The minimum direct gap and effective hole mass of 11 crystals that contain tin were calculated with r2SCAN+D3(BJ) in VASP 6.6.1, and the results are collected in the following table. The mean atomic mass is not a result of the calculations but follows directly from the chemical formula.

```
crystal                 minimum direct gap (eV)  hole mass (mₑ)  mean atomic mass (u)
Sn3Se4S2 (P3m1)                             1.3           0.636                    82
ZrPtSn2Se8 (P2/m)                           0.6           0.496                    96
ZnSn3O4 (I4mm)                              2.2           0.997                    61
Hf4TiSnS12 (P-1)                            0.7           0.765                    70
SiSnSe3S (P3m1)                             1.3           0.524                    69
Pt2SnSe4S2 (C2)                             1.0           0.689                    99
SnPbI6 (R3)                                 1.0           1.048                   136
ZnSn5O6 (Pm)                                1.9           0.766                    63
SnH20Se2C8Cl4 (P2_1/c)                      3.1           2.980                    15
Sn4Se5S3 (Cm)                               1.2           0.913                    80
SiSn3Se4S4 (P-3m1)                          1.0           0.522                    69
```

A larger minimum direct gap is, for most entries, accompanied by a lower mean atomic mass. Sn3Se4S2 and SiSn3Se4S4 run counter to this tendency. With 1.3 eV, Sn3Se4S2 has a larger minimum direct gap than SiSn3Se4S4 with 1.0 eV, but a higher mean atomic mass: 82 u compared with 69 u. Pt2SnSe4S2 and Hf4TiSnS12 form another such case. With 1.0 eV, Pt2SnSe4S2 has a larger minimum direct gap than Hf4TiSnS12 with 0.7 eV, but its mean atomic mass is higher, at 99 u against 70 u. The 6 crystals that contain sulfur have a mean minimum direct gap of 1.1 eV, compared with 1.8 eV for the others.